## Formation energy and maximum atomic spin moment across a set of crystals that contain vanadium

The table below lists the formation energy and maximum atomic spin moment of 10 crystals that contain vanadium, all calculated with PBEsol in SIESTA 5.4.2.

| crystal | formation energy (eV/atom) | max. spin moment of an atom (μB) |
|---|---|---|
| Li2VSe2 (I222) | -0.81 | 2.20 |
| NaVSeO (Pmm2) | -1.31 | 1.93 |
| ZrVN2 (Imm2) | -1.57 | 0.48 |
| VMn3Cu2O8 (R-3m) | -1.65 | 2.55 |
| VO2 (C2/m) | -2.55 | 1.09 |
| Sr2VFeO6 (P4/mmm) | -2.74 | 2.79 |
| HfV3O8 (P2/m) | -2.76 | 1.19 |
| HfVO4 (I4_1md) | -3.02 | 0.96 |
| Cs3V2CrF12 (Amm2) | -3.02 | 2.83 |
| HfVO4 (P-42_1m) | -3.05 | 0.99 |

We looked for a link between the formation energy and the maximum atomic spin moment in this table and found none that is clear. The maximum atomic spin moment is largest for Cs3V2CrF12, at 2.83 μB, and smallest for ZrVN2, at 0.48 μB. Sr2VFeO6 (-2.74 eV/atom) and HfV3O8 (-2.76 eV/atom) are close in formation energy, yet they stand well apart in maximum atomic spin moment, at 2.79 μB and 1.19 μB. The 3 crystals that contain hafnium have a mean maximum atomic spin moment of 1.05 μB, the others one of 1.98 μB.